Listed here are 8 crystals that contain tungsten together with their formation energy, mean nearest-neighbour distance and density. The values come from r2SCAN calculations run in VASP.

| crystal | formation energy (eV/atom) | mean nearest-neighbour distance (Å) | density (g/cm³) |
|---|---|---|---|
| SrWO4 (I4_1/a) | -2.8900 | 1.9265 | 6.3 |
| HfWN2 (P-6) | -1.1959 | 2.0913 | 14.1 |
| WN (P6_3/mmc) | -0.3046 | 2.1639 | 16.3 |
| NbWMo2Si2C2 (P3m1) | -0.1226 | 2.3001 | 8.8 |
| Ti3WSi5Ge3 (P2) | -0.3532 | 2.5487 | 6.6 |
| W2Si3Ge (I4_1md) | -0.1756 | 2.6004 | 10.5 |
| NbAl9W2 (P-1) | -0.2733 | 2.6506 | 6.4 |
| Ti2W5 (Fmmm) | -0.0153 | 2.7353 | 15.0 |

At -0.0153 eV/atom, the formation energy of Ti2W5 is the highest in the set. At the other end is SrWO4, with -2.8900 eV/atom. On the whole, the mean nearest-neighbour distance and the formation energy rise together: a larger mean nearest-neighbour distance mostly goes with a higher formation energy. Compare NbAl9W2 with NbWMo2Si2C2: the mean nearest-neighbour distance is 2.6506 Å for NbAl9W2 and 2.3001 Å for NbWMo2Si2C2, so NbAl9W2 has the larger mean nearest-neighbour distance. Its formation energy, however, is lower, -0.2733 eV/atom against -0.1226 eV/atom.